This table covers 14 cadmium vacancies. For each crystal it gives density of states near the Fermi level, outward shift of the neighbours, maximum shift of a host atom and defect formation energy. The values come from r2SCAN calculations run in VASP.

| crystal | crystal structure | defect | DOS within 0.4 eV of the Fermi level (states/eV per atom) | mean outward shift of neighbours (Å) | max. shift of a host atom (Å) | defect formation energy (eV) |
|---|---|---|---|---|---|---|
| Cd3Os4Si3 | C2/m | Cd vacancy (next to 4 Cd and 8 Os), cell of 29 atoms | 0.61 | −0.165 | 1.110 | 0.1 |
| Na5Cd2As3 | I4/mmm | Cd vacancy, cell of 29 atoms | 0.43 | 0.127 | 0.509 | 1.8 |
| Na2CdPb | F-43m | Cd vacancy, cell of 31 atoms | 0.21 | −0.239 | 0.476 | 0.6 |
| CaCd3 | Cu3Au type | Cd vacancy, cell of 31 atoms | 0.49 | 0.077 | 0.231 | 0.5 |
| Li2CdAu | Heusler | Cd vacancy, cell of 31 atoms | 0.29 | −0.211 | 0.211 | 0.5 |
| Cd | hcp | Cd vacancy, cell of 35 atoms | 0.27 | −0.111 | 0.192 | 0.3 |
| CaCd3O4 | P4/mmm | Cd vacancy (site 2 of 2), cell of 31 atoms | 0.44 | 0.156 | 0.176 | 4.9 |
| CdO | rock salt | Cd vacancy, cell of 31 atoms | 0.51 | 0.165 | 0.165 | 2.1 |
| Zr5CdPb3 | P6_3/mcm | Cd vacancy, cell of 35 atoms | 0.74 | −0.106 | 0.157 | 0.7 |
| Zn5Cd | P-6m2 | Cd vacancy, cell of 23 atoms | 0.26 | −0.069 | 0.138 | −0.2 |
| CdAg | CsCl type | Cd vacancy, cell of 31 atoms | 0.28 | −0.118 | 0.118 | 0.9 |
| Ti2Cd | I4/mmm | Cd vacancy, cell of 26 atoms | 0.72 | −0.029 | 0.115 | 1.4 |
| CdPt3 | Cu3Au type | Cd vacancy, cell of 31 atoms | 0.80 | −0.072 | 0.072 | 1.0 |
| ScCd3 | P6_3/mmc | Cd vacancy, cell of 23 atoms | 0.60 | −0.038 | 0.070 | 1.2 |

The outward shift of the neighbours is largest for the Cd vacancy in CdO (0.165 Å) and smallest for the Cd vacancy in Na2CdPb (−0.239 Å). Crystals with a larger outward shift of the neighbours mostly have a higher defect formation energy as well. The tendency does not hold for every pair. For the Cd vacancy in Zn5Cd, the outward shift of the neighbours is larger than for the Cd vacancy in Na2CdPb (−0.069 Å and −0.239 Å), but the defect formation energy is lower (−0.2 eV and 0.6 eV).

All defects are treated as neutral. The defect energies assume that atoms are exchanged with the pure elements.